# Crystals that contain phosphorus: minimum direct gaps

For 12 crystals that contain phosphorus, the minimum direct gaps given below were calculated with PW91, using GPAW. The structures used here had been relaxed previously with a separate method, PBE. The column of mean atomic mass depends only on the formula of each crystal, not on the calculations.

```
crystal	mean atomic mass (u)	minimum direct gap (eV)
ScPO4 (I4_1/amd)	23	4.697
Al3As2PO12 (C2)	25	4.216
PIF4 (P4/nmm)	39	1.959
SnPS3 (P2_1/c)	49	1.882
ZnAl2P2I2 (C2)	62	1.590
Ga5AsP4 (Imm2)	55	1.223
K4ZnP2 (R-3m)	41	1.023
Li3PTe4 (I-42m)	70	1.012
CuP2 (P2_1/c)	42	0.871
Ga2AsP (Pmc2_1)	61	0.825
BaCu2PBr (I4mm)	75	0.699
GaInAsP (Pmc2_1)	73	0.293
```

The minimum direct gap is largest for ScPO4, at 4.697 eV, and smallest for GaInAsP, at 0.293 eV. Where the minimum direct gap is larger, the mean atomic mass is mostly lower. ZnAl2P2I2 and CuP2 are one exception. ZnAl2P2I2 has the larger minimum direct gap of the two, 1.590 eV compared with 0.871 eV, while its mean atomic mass, 62 u, is higher than that of CuP2, 42 u. In addition, SnPS3 has a larger minimum direct gap than K4ZnP2 (1.882 eV and 1.023 eV, respectively) but a higher mean atomic mass (49 u and 41 u, respectively), which constitutes a further exception. Averaged over the 3 crystals that contain gallium, the minimum direct gap is 0.780 eV. Over the other crystals it is 1.994 eV.